# A table of maximum zone-centre phonon frequency without LO shift and mean nearest-neighbour distance for crystals of four elements

Using VASP 6.6.1 with PBE, I calculated the maximum zone-centre phonon frequency without LO shift and mean nearest-neighbour distance of 6 crystals of four elements, and these are the values.

| crystal | structure | max. phonon at Γ, no LO shift (cm⁻¹) | mean nearest-neighbour distance (Å) |
|---|---|---|---|
| ZnCd2Te2Se | P3m1 | 199.5 | 2.672 |
| SrHfSb2Se2 | P4mm | 171.8 | 2.886 |
| ScAlBi2O6 | P-6m2 | 772.5 | 2.065 |
| KLaTeS | R3m | 197.2 | 3.123 |
| Ba2ZrHfO6 | Fm-3m | 780.4 | 2.278 |
| TaAlPb2O6 | P4/mmm | 702.2 | 2.107 |

At the top of the range in mean nearest-neighbour distance is KLaTeS with 3.123 Å, at the bottom ScAlBi2O6 with 2.065 Å. As a tendency, the crystals whose maximum zone-centre phonon frequency without LO shift is higher have a smaller mean nearest-neighbour distance. Compared with SrHfSb2Se2, KLaTeS has a higher maximum zone-centre phonon frequency without LO shift (197.2 cm⁻¹ against 171.8 cm⁻¹) and still a mean nearest-neighbour distance that is larger (3.123 Å against 2.886 Å).